Results for point defects in crystals that contain germanium: gap between filled and empty levels, maximum shift of a host atom and outward shift of the neighbours

The table below gives the gap between filled and empty levels, maximum shift of a host atom and outward shift of the neighbours of 8 point defects in crystals that contain germanium, as calculated with r2SCAN in VASP.

| crystal | crystal structure | defect | gap between filled and empty levels (eV) | max. shift of a host atom (Å) | mean outward shift of neighbours (Å) |
|---|---|---|---|---|---|
| Si6Ge5Sn | Cm | Si vacancy (site 4 of 6), cell of 23 atoms | 0.00 | 2.191 | -0.59 |
| Ge4Te3S | Pm | Ge-on-Te antisite (site 3 of 3), cell of 32 atoms | 0.00 | 0.593 | -0.27 |
| Ge5Sn | Cm | Sn vacancy (site 1 of 2), cell of 35 atoms | 0.00 | 0.568 | -0.37 |
| Si5Ge7N16 | P1 | N vacancy (site 14 of 16), cell of 27 atoms | 0.00 | 0.263 | -0.08 |
| Ru4Si3Ge | R3 | Ru vacancy (next to 2 Ge, 6 Ru and 5 Si), cell of 31 atoms | 0.00 | 0.216 | -0.07 |
| CdGeAs2 | I-42d | Ge-on-Cd antisite, cell of 32 atoms | 0.00 | 0.110 | -0.11 |
| Si7Ge | I-42m | Si vacancy (site 2 of 3), cell of 31 atoms | 0.00 | 0.107 | -0.08 |
| SiGe3O8 | C2/m | Si-on-Ge antisite (site 2 of 2), cell of 36 atoms | 3.14 | 0.086 | -0.07 |

A tendency can be seen for the maximum shift of a host atom to be smaller where the outward shift of the neighbours is larger. This does not hold for the Ru vacancy in Ru4Si3Ge and the Si vacancy in Si7Ge. The outward shift of the neighbours of the Ru vacancy in Ru4Si3Ge is larger (-0.07 Å against -0.08 Å), but its maximum shift of a host atom is larger, at 0.216 Å against 0.107 Å.